Listed below are 16 crystals that contain zinc together with their Debye temperature, longitudinal speed of sound and formation energy. These values were obtained from calculations with SevenNet-l3i5 performed in SevenNet.

```json
[
  {"crystal": "ZnGaCu2", "structure": "P4/mmm", "elastic Debye temperature (K)": 188.8, "longitudinal speed of sound (km/s)": 4.00, "formation energy (eV/atom)": -0.0886},
  {"crystal": "Mn3Zn4Pt", "structure": "Cmmm", "elastic Debye temperature (K)": 248.3, "longitudinal speed of sound (km/s)": 3.79, "formation energy (eV/atom)": -0.1142},
  {"crystal": "ZnTe", "structure": "P6_422", "elastic Debye temperature (K)": 201.6, "longitudinal speed of sound (km/s)": 3.54, "formation energy (eV/atom)": -0.3319},
  {"crystal": "Zn5Hg2TeS6", "structure": "R3m", "elastic Debye temperature (K)": 216.5, "longitudinal speed of sound (km/s)": 3.93, "formation energy (eV/atom)": -0.5250},
  {"crystal": "Zn2Pb2Se3S", "structure": "Pm", "elastic Debye temperature (K)": 160.8, "longitudinal speed of sound (km/s)": 3.08, "formation energy (eV/atom)": -0.5725},
  {"crystal": "Li2ZnGeSe2S2", "structure": "Fmm2", "elastic Debye temperature (K)": 254.2, "longitudinal speed of sound (km/s)": 4.12, "formation energy (eV/atom)": -0.8230},
  {"crystal": "Zn3CuO4", "structure": "Pm-3m", "elastic Debye temperature (K)": 442.7, "longitudinal speed of sound (km/s)": 6.01, "formation energy (eV/atom)": -1.0729},
  {"crystal": "MgZnGeSnO6", "structure": "R3", "elastic Debye temperature (K)": 476.8, "longitudinal speed of sound (km/s)": 6.11, "formation energy (eV/atom)": -1.8143},
  {"crystal": "Mg3ZnGe4O12", "structure": "C2", "elastic Debye temperature (K)": 533.4, "longitudinal speed of sound (km/s)": 6.45, "formation energy (eV/atom)": -1.9949},
  {"crystal": "ScZn2InO5", "structure": "P6_3/mmc", "elastic Debye temperature (K)": 431.4, "longitudinal speed of sound (km/s)": 6.20, "formation energy (eV/atom)": -2.0073},
  {"crystal": "Zn3Al2O6", "structure": "R3m", "elastic Debye temperature (K)": 501.1, "longitudinal speed of sound (km/s)": 7.01, "formation energy (eV/atom)": -2.0856},
  {"crystal": "Mg4Zn3O7", "structure": "Cm", "elastic Debye temperature (K)": 625.1, "longitudinal speed of sound (km/s)": 7.36, "formation energy (eV/atom)": -2.1050},
  {"crystal": "MgZnSiO4", "structure": "I2_12_12_1", "elastic Debye temperature (K)": 508.9, "longitudinal speed of sound (km/s)": 6.94, "formation energy (eV/atom)": -2.4016},
  {"crystal": "Mg5ZnSi2O10", "structure": "C2/m", "elastic Debye temperature (K)": 666.5, "longitudinal speed of sound (km/s)": 8.17, "formation energy (eV/atom)": -2.5772},
  {"crystal": "HfZnO3", "structure": "R3c", "elastic Debye temperature (K)": 433.7, "longitudinal speed of sound (km/s)": 5.46, "formation energy (eV/atom)": -2.6399},
  {"crystal": "MgZnAl4O8", "structure": "Cm", "elastic Debye temperature (K)": 643.5, "longitudinal speed of sound (km/s)": 8.44, "formation energy (eV/atom)": -2.6570}
]
```

The formation energy was highest for ZnGaCu2, at −0.0886 eV/atom, and lowest for MgZnAl4O8, at −2.6570 eV/atom. A tendency was apparent for the formation energy to be lower in crystals whose longitudinal speed of sound was higher. This did not hold for ZnGaCu2 and Zn2Pb2Se3S. The longitudinal speed of sound of ZnGaCu2, 4.00 km/s, exceeded that of Zn2Pb2Se3S, 3.08 km/s, but the formation energy of ZnGaCu2 was higher, at −0.0886 eV/atom against −0.5725 eV/atom. Averaged over the 10 crystals that contain oxygen, the formation energy was −2.1356 eV/atom, compared with −0.4092 eV/atom for the remaining crystals.